The surface energy, minimum direct gap and electron affinity of 12 films with (100) faces are collected here. Each value is the result of a calculation with PBEsol in VASP 6.6.1.

| crystal | crystal structure | film | surface energy (J/m²) | minimum direct gap (eV) | electron affinity (eV) |
|---|---|---|---|---|---|
| HfTiO4(100) | Pmma | 3.9 Å | 0.778 | 3.0 | 4.363 |
| Cd4HgTe5(100) | Imm2 | 4.6 Å | 0.217 | 1.8 | 3.497 |
| Hg5SeS4(100) | I-4m2 | 8.4 Å | 0.213 | 0.7 | 4.800 |
| GaInS2(100) | Pmn2_1 | 7.5 Å | 0.535 | 1.5 | 4.512 |
| LaScO3(100) | Pnma | 8.6 Å | 1.156 | 3.7 | 2.101 |
| Te8Se(100) | C2 | 14.8 Å | 0.205 | 0.5 | 4.247 |
| Al3AsP2(100) | Imm2 | 7.8 Å | 0.909 | 1.5 | 4.436 |
| BaCO3(100) | C2/m | 13.5 Å | 0.357 | 3.9 | 1.423 |
| AlGa2As3(100) | Imm2 | 4.0 Å | 0.602 | 1.8 | 3.754 |
| LaClO(100) | P4/nmm | 10.2 Å | 0.748 | 4.2 | 1.542 |
| InB2P3(100) | Imm2 | 3.4 Å | 0.780 | 1.6 | 4.008 |
| GaInSeS(100) | Pmn2_1 | 3.9 Å | 0.232 | 1.3 | 4.505 |

As a rule here, the minimum direct gap is smaller in crystals whose electron affinity is larger. Compare GaInS2(100) with Te8Se(100). With 4.512 eV against 4.247 eV, GaInS2(100) has the larger electron affinity. Its minimum direct gap, however, is larger, at 1.5 eV against 0.5 eV. Compare HfTiO4(100) and Al3AsP2(100). Their electron affinities nearly match at 4.363 eV and 4.436 eV, while their minimum direct gaps are 3.0 eV and 1.5 eV.